Results for crystals of three elements: formation energy, mean nearest-neighbour distance and density

Calculations with PBEsol in VASP 6.6.1 gave the formation energy, mean nearest-neighbour distance and density listed here for 16 crystals of three elements. Unlike the other columns, the mean atomic mass was fixed by the formula alone.

| crystal | structure | formation energy (eV/atom) | mean atomic mass (u) | mean nearest-neighbour distance (Å) | density (g/cm³) |
|---|---|---|---|---|---|
| HfPbN2 | P4/nmm | −0.841 | 103.43 | 2.1147 | 10.89 |
| Ni4Bi3Sb | P-3m1 | −0.116 | 122.93 | 2.6078 | 11.11 |
| Au6Si2C | P-62m | 0.546 | 138.89 | 2.4617 | 14.19 |
| Bi4TeSe3 | R-3m | −0.175 | 150.05 | 3.0497 | 8.84 |
| HfGeO4 | P312 | −2.499 | 52.52 | 1.7811 | 3.48 |
| Ta2MnFe | P4/mmm | −0.227 | 118.17 | 2.6186 | 14.18 |
| AlInSe3 | R-3 | −0.640 | 75.74 | 2.5656 | 5.51 |
| AgAu2Pt | F-43m | 0.057 | 174.22 | 2.7715 | 17.65 |
| SnSiO4 | Imm2 | −2.074 | 35.13 | 1.6961 | 2.78 |
| Zr3Hf3O2 | C2 | −1.475 | 105.14 | 2.2287 | 10.25 |
| Cd3SnO4 | P3m1 | −1.030 | 64.99 | 2.1813 | 6.53 |
| ScTaO4 | P2_1 | −3.276 | 48.32 | 2.0129 | 7.42 |
| CoNiMo | I4mm | 0.050 | 71.19 | 2.4926 | 9.94 |
| AgRhRu2 | P3m1 | 0.155 | 103.23 | 2.6129 | 12.08 |
| Zn3SbP | Pmm2 | 0.008 | 69.77 | 2.4905 | 5.63 |
| EuSnN2 | P3m1 | −0.470 | 74.67 | 2.1462 | 7.05 |

On the whole, the mean nearest-neighbour distance rose with the mean atomic mass, though not in every case. A counterexample was HfPbN2 compared with Zn3SbP. Its mean atomic mass of 103.43 u exceeded the 69.77 u of Zn3SbP, but its mean nearest-neighbour distance of 2.1147 Å was smaller than the 2.4905 Å of Zn3SbP. Bi4TeSe3 had the largest mean nearest-neighbour distance, 3.0497 Å, and SnSiO4 the smallest, 1.6961 Å.